We calculated the densities of states near the Fermi level of 12 crystals that contain tellurium. The method was MS2, and the program was GPAW 26.7.0. Before these calculations, all structures had been relaxed with r2SCAN+D3(BJ). The mean atomic mass is not a calculated result. It follows directly from the chemical formula.

```
crystal    structure  mean atomic mass (u)  DOS within 0.2 eV of the Fermi level (states/eV per atom)
HfTe2           R-3m                144.56                                                      0.238
ReWTe2Se2       P3m1                130.53                                                      0.616
HfTeSe          P3m1                128.35                                                      0.148
NbWTe2Se2       P3m1                114.98                                                      0.540
VReTe3S         P3m1                108.67                                                      0.935
ZrHfTeSe3       P3m1                105.70                                                      0.167
CuTe            Pmmn                 95.57                                                      0.332
CuTe       NiAs type                 95.57                                                      0.465
CuTe       rock salt                 95.57                                                      0.489
TiReTe2S2       P3m1                 92.23                                                      0.643
NbMoTeSe3       P3m1                 92.23                                                      0.570
TiMoTe2S2       P3m1                 77.19                                                      0.306
```

Density of states near the Fermi level and mean atomic mass show no clear relation in this table. Of the crystals listed, 3 contain rhenium. These have a mean density of states near the Fermi level of 0.731 states/eV per atom, compared with 0.362 states/eV per atom for the remainder.